In the following table I have gathered the basal-plane Drude plasma energy and lattice parameter c of 8 crystals of space group I4mm that contain nitrogen, which were obtained from PBE calculations carried out in VASP. The mean atomic mass is included for comparison, and it is obtained from the chemical formula rather than from the calculations.

\begin{tabular}{lrrr}
\hline
crystal & basal-plane Drude plasma energy (eV) & mean atomic mass (u) & c (Å) \\
\hline
Nb2VCN2 & 6.904 & 46 & 13.0058 \\
HfNbCrN3 & 7.393 & 61 & 13.1983 \\
HfTiNbN3 & 8.488 & 60 & 13.3479 \\
HfTaNbN3 & 9.610 & 82 & 13.4969 \\
Hf2TiC2N & 5.321 & 74 & 13.6167 \\
HfNb2CN2 & 8.641 & 67 & 13.6437 \\
Zr2NbCN2 & 7.404 & 53 & 13.7450 \\
ZrHf2C2N & 5.468 & 81 & 13.9067 \\
\hline
\end{tabular}

Knowing the mean atomic mass of a crystal in this table does not give a clear indication of its basal-plane Drude plasma energy. With a mean atomic mass of 82 u, HfTaNbN3 is very close to ZrHf2C2N at 81 u, yet the basal-plane Drude plasma energy of HfTaNbN3 is 9.610 eV compared with 5.468 eV for ZrHf2C2N.